## Table of minimum direct gaps for crystals of space group P4/mmm

We calculate the minimum direct gaps of 15 crystals of space group P4/mmm with revTPSS, using VASP, and collect the results below. These calculations use structures previously relaxed with PBEsol. The calculations do not produce the mean atomic mass. The formula determines it.

<table>
<tr><th>crystal</th><th>mean atomic mass (u)</th><th>minimum direct gap (eV)</th></tr>
<tr><td>Ca2ZrHfO6</td><td>44.59</td><td>3.9</td></tr>
<tr><td>Sr2ZrHfO6</td><td>54.09</td><td>3.9</td></tr>
<tr><td>Ba2ZrSnO6</td><td>58.06</td><td>3.9</td></tr>
<tr><td>ZrHfO4</td><td>55.62</td><td>3.5</td></tr>
<tr><td>YH2F</td><td>27.48</td><td>3.1</td></tr>
<tr><td>LaH2F</td><td>39.98</td><td>2.8</td></tr>
<tr><td>ScH2F</td><td>16.49</td><td>2.8</td></tr>
<tr><td>Na2TaNbO6</td><td>41.58</td><td>2.1</td></tr>
<tr><td>YBi2IO4</td><td>87.22</td><td>2.0</td></tr>
<tr><td>Sr2HfPbO6</td><td>65.69</td><td>1.5</td></tr>
<tr><td>Na4BN2Cl</td><td>20.78</td><td>1.3</td></tr>
<tr><td>ScAlBi2O6</td><td>58.59</td><td>1.1</td></tr>
<tr><td>Sr2ScNbO6</td><td>40.91</td><td>0.9</td></tr>
<tr><td>SrTiAl2O6</td><td>28.54</td><td>0.9</td></tr>
<tr><td>Pb4Te3Se</td><td>161.32</td><td>0.3</td></tr>
</table>

Along ScH2F 2.8 eV, YH2F 3.1 eV, LaH2F 2.8 eV, where only one element moves down its group, the minimum direct gap neither rises nor falls all the way. We see no clear trend linking the minimum direct gap to the mean atomic mass in these data.